### Table of band gaps for crystals of space group R-3m that contain nitrogen

For 13 crystals of space group R-3m that contain nitrogen, I calculated the band gaps with AM05 in VASP, and the results are in the table below. All structures had been relaxed beforehand with PBEsol. As for the mean atomic mass, that is taken from the formula rather than calculated.

| crystal | band gap (eV) | mean atomic mass (u) |
|---|---|---|
| HfNb3N4 | 0.0 | 64 |
| ZrWN2 | 0.0 | 76 |
| RuWN2 | 0.0 | 78 |
| ZrHfN2 | 0.0 | 74 |
| Al2PN | 0.0 | 25 |
| ScTiN2 | 0.0 | 30 |
| ScAlN2 | 0.4 | 25 |
| Y2ScGaN4 | 0.5 | 44 |
| ScGaN2 | 0.8 | 36 |
| ScInN2 | 1.0 | 47 |
| ScGaIn2N4 | 1.2 | 50 |
| Sr2IN | 1.9 | 79 |
| Si5GeN8 | 2.4 | 23 |

As far as this table goes, knowing the mean atomic mass tells you little about the band gap. The series ScAlN2 0.4 eV, ScGaN2 0.8 eV, ScInN2 1.0 eV replaces one element by the next one down its group, and each step raises the band gap. With 78 u for RuWN2 and 79 u for Sr2IN, the mean atomic mass is close, but the band gap comes out at 0.0 eV and 1.9 eV respectively.